Results for crystals that contain potassium: formation energy, band gap and mean nearest-neighbour distance

This table collects calculated formation energy, band gap and mean nearest-neighbour distance for 16 crystals that contain potassium, obtained with r2SCAN in the unnamed code.

```
crystal                formation energy (eV/atom)  band gap (eV)  mean nearest-neighbour distance (Å)
KBiF4 (Cmmm)                                −2.66            3.6                                 2.31
K2RuMoO6 (P4/mmm)                           −1.83            0.0                                 2.08
Rb2KTaNb2O9 (P3m1)                          −2.77            2.8                                 2.08
KLaTi2O6 (P4/mmm)                           −3.35            2.3                                 2.10
K2TaNbO6 (I4mm)                             −2.85            2.3                                 2.11
KTe2Se6 (R-3m)                              −0.04            0.0                                 2.70
K3Ag3Bi2 (P-6m2)                            −0.03            0.0                                 3.08
K3In3Bi2 (P-6m2)                            −0.15            0.0                                 3.31
K4Cd2CS2 (P4/mmm)                           −0.10            0.0                                 2.86
KSbO3 (R-3)                                 −1.78            3.6                                 2.12
KTaO3 (Amm2)                                −2.93            2.6                                 2.14
KEuCu5Pd5 (Cmm2)                            −0.21            0.0                                 2.61
K2LiSbI6 (Fm-3m)                            −1.18            2.0                                 3.20
CsRbK2Nb4O12 (I4/mmm)                       −2.67            1.9                                 2.18
KCuSbO3 (Imm2)                              −0.94            0.0                                 2.04
RbKBa5Sr (Amm2)                              0.12            0.0                                 4.48
```

Of all entries, RbKBa5Sr has the largest mean nearest-neighbour distance, 4.48 Å, and KCuSbO3 the smallest, 2.04 Å. Where the formation energy is higher, the mean nearest-neighbour distance is usually larger too. The tendency does not hold for KCuSbO3 and KTaO3. With −0.94 eV/atom against −2.93 eV/atom, KCuSbO3 leads in formation energy, while its mean nearest-neighbour distance of 2.04 Å is smaller than the 2.14 Å of KTaO3. A further exception is KTe2Se6, which has a higher formation energy than K2LiSbI6 (−0.04 eV/atom against −1.18 eV/atom) but a smaller mean nearest-neighbour distance (2.70 Å against 3.20 Å).